**Memo on volume per atom and elastic constant C13 of crystals of two elements**

This memo covers 6 crystals of two elements. For each one the table gives the volume per atom and elastic constant C13, calculated with PBEsol in the unnamed plane-wave code.

| crystal | structure | volume per atom (Å³) | C13 (GPa) |
|---|---|---|---|
| CaCd2 | P6_3/mmc | 24.11 | 25.9 |
| RuW | WC type | 14.53 | 185.3 |
| Pd4W | I4/m | 14.53 | 207.6 |
| NaAg2 | P6/mmm | 19.05 | 22.3 |
| NbAs | NiAs type | 17.32 | 149.4 |
| Ni8W | I4/mmm | 10.86 | 208.2 |

CaCd2 has the largest volume per atom in the table, at 24.11 Å³, and Ni8W the smallest volume per atom, at 10.86 Å³. Volume per atom and elastic constant C13 broadly move in opposite directions. Most crystals with a larger volume per atom have a lower elastic constant C13. An example against the trend: CaCd2 has a larger volume per atom than NaAg2, 24.11 Å³ compared with 19.05 Å³, and still a higher elastic constant C13, 25.9 GPa compared with 22.3 GPa.